## Crystals of four elements: elastic constant C12 and Poisson's ratio

We start from a table of 11 crystals of four elements. For each one it gives the elastic constant C12 and Poisson's ratio, as calculated with PBEsol in the unnamed plane-wave code.

```
crystal      structure  C12 (GPa)  Poisson's ratio
HfMo2SiC4         P3m1        196            0.384
NbRuCN             R3m        223            0.374
Zr3Mo3C2N4       P-3m1        158            0.337
Zn3CdSeS3          R3m         53            0.328
Sc2GaInO6           R3        162            0.316
TiSnPb2O6         P4mm         82            0.308
Zn3TeSeS          P3m1         45            0.304
GaIn5SbP5         P3m1         44            0.296
AlGa3In2Sb6       P3m1         33            0.275
Ba2TiSiO6        Fm-3m        137            0.234
Li5MoP2N        P4/mmm         61            0.231
```

Of the crystals in the table, NbRuCN has the highest elastic constant C12, 223 GPa, and AlGa3In2Sb6 the lowest, 33 GPa. Crystals with a higher Poisson's ratio mostly have a higher elastic constant C12 as well. Not every pair follows this. Although Zn3CdSeS3 has a higher Poisson's ratio than Ba2TiSiO6 (0.328 against 0.234), its elastic constant C12 is lower (53 GPa against 137 GPa). The trend also fails for GaIn5SbP5 and Li5MoP2N: GaIn5SbP5 has the higher Poisson's ratio of the two (0.296 against 0.231), but its elastic constant C12 is lower, 44 GPa compared with 61 GPa for Li5MoP2N.

Keep in mind that these calculations cannot show whether every crystal listed can actually be made, and some are known only on paper.